Below are 9 crystals of three elements with their band gap and effective hole mass. The values were calculated with r2SCAN+rVV10, using VASP 6.6.1. The geometries come from a prior relaxation with PBEsol.

```
crystal  structure  band gap (eV)  hole mass (mₑ)
NaTlI2      P4/mmm            2.3           0.578
PbZrO3        P4mm            2.5           0.583
InBN2       Pmn2_1            1.4           0.593
Sr2SnO4     I4/mmm            3.6           1.374
Hf3SnO8       Immm            3.3           1.811
BiSbTe3       Pnma            0.5           0.205
TiSi2N4        R3m            2.0           0.967
Lu3TaO7     C222_1            3.7           1.771
Mn2TeS          Cm            0.5           0.892
```

The mean band gap is 3.3 eV for the 4 crystals that contain oxygen and 1.3 eV for the remainder. There is a tendency for the effective hole mass to be larger in crystals whose band gap is larger. NaTlI2 and Mn2TeS go against this. The band gap of NaTlI2 is larger (2.3 eV against 0.5 eV), but its effective hole mass is smaller (0.578 mₑ against 0.892 mₑ).